This table holds the maximum shift of a host atom, defect formation energy and outward shift of the neighbours for 7 potassium vacancies. None of it is measured: the numbers were computed with LDA, using VASP.

```
crystal   crystal structure                       defect  max. shift of a host atom (Å)  defect formation energy (eV)  mean outward shift of neighbours (Å)
KSc3VP4               P-43m  K vacancy, cell of 35 atoms                          0.133                           2.0                                 -0.13
KFe2As2              I4/mmm  K vacancy, cell of 24 atoms                          0.093                           1.9                                 -0.02
K2MoCl6               Fm-3m  K vacancy, cell of 35 atoms                          0.063                           3.6                                  0.01
K2TaNbO6             P4/mmm  K vacancy, cell of 29 atoms                          0.061                           4.9                                  0.03
KLaTi2O6             P4/mmm  K vacancy, cell of 39 atoms                          0.039                           4.6                                  0.04
RbKSn2O3               R-3m  K vacancy, cell of 27 atoms                          0.178                           2.8                                  0.18
CsKO           half-Heusler  K vacancy, cell of 47 atoms                          0.599                           1.1                                  0.60
```

The defect formation energy and the maximum shift of a host atom mostly move in opposite directions here, with a few crystals out of step. An exception to watch for is the K vacancy in RbKSn2O3. Its defect formation energy of 2.8 eV is above the 1.9 eV of the K vacancy in KFe2As2, and still its maximum shift of a host atom (0.178 Å) is larger than that of the K vacancy in KFe2As2 (0.093 Å). The highest defect formation energy belongs to the K vacancy in K2TaNbO6, with 4.9 eV, and the lowest defect formation energy to the K vacancy in CsKO, with 1.1 eV. The defect energies refer to neutral defects, with atoms exchanged with the pure elements.